Fermi velocity and density of states near the Fermi level for crystals that contain rhodium

This table holds calculated Fermi velocity and density of states near the Fermi level for 13 crystals that contain rhodium. The method was r2SCAN, and the program was GPAW. Structures come from an earlier relaxation with PBE. Mean atomic mass comes from the formula, not from the calculations.

```
crystal   structure  mean Fermi velocity (×10⁵ m/s)  DOS within 0.2 eV of the Fermi level (states/eV per atom)  mean atomic mass (u)
Al2RhIr      P4/mmm                            4.64                                                       0.27                 87.27
Zn2RhRu     Heusler                            3.35                                                       1.16                 83.69
FeRh      CsCl type                            3.23                                                       0.79                 79.38
Al2CuRh      P4/mmm                            7.53                                                       0.29                 55.10
InRh      CsCl type                            4.12                                                       0.55                108.86
AlRh      CsCl type                            5.89                                                       0.26                 64.95
Al2PtRh      P4/mmm                            6.30                                                       0.39                 87.99
HfRh3    Cu3Au type                            4.56                                                       0.82                121.81
RhTe2     CdI2 type                            6.19                                                       0.54                119.37
Al2RhIr     Heusler                            4.66                                                       0.30                 87.27
CuRh2Sn     Heusler                            5.35                                                       0.38                 97.02
CuRh        WC type                            3.68                                                       1.03                 83.23
Pt2Rh     CdI2 type                            3.61                                                       1.84                164.36
```

- A higher density of states near the Fermi level usually goes with a lower Fermi velocity in this table.
- Compare Al2PtRh and Al2RhIr (P4/mmm). Al2PtRh has the higher density of states near the Fermi level, 0.39 states/eV per atom against 0.27 states/eV per atom. Its Fermi velocity, 6.30 ×10⁵ m/s, is still higher than the 4.64 ×10⁵ m/s of Al2RhIr (P4/mmm).
- Likewise, RhTe2 does not follow the tendency when set against Al2RhIr (Heusler). Its density of states near the Fermi level is 0.54 states/eV per atom, while Al2RhIr (Heusler) has 0.30 states/eV per atom. So RhTe2 has the higher density of states near the Fermi level. Its Fermi velocity of 6.19 ×10⁵ m/s is still higher than the 4.66 ×10⁵ m/s of Al2RhIr (Heusler).
- Group 1: the 5 crystals that contain aluminium, mean density of states near the Fermi level 0.30 states/eV per atom. Group 2: all others, mean density of states near the Fermi level 0.89 states/eV per atom.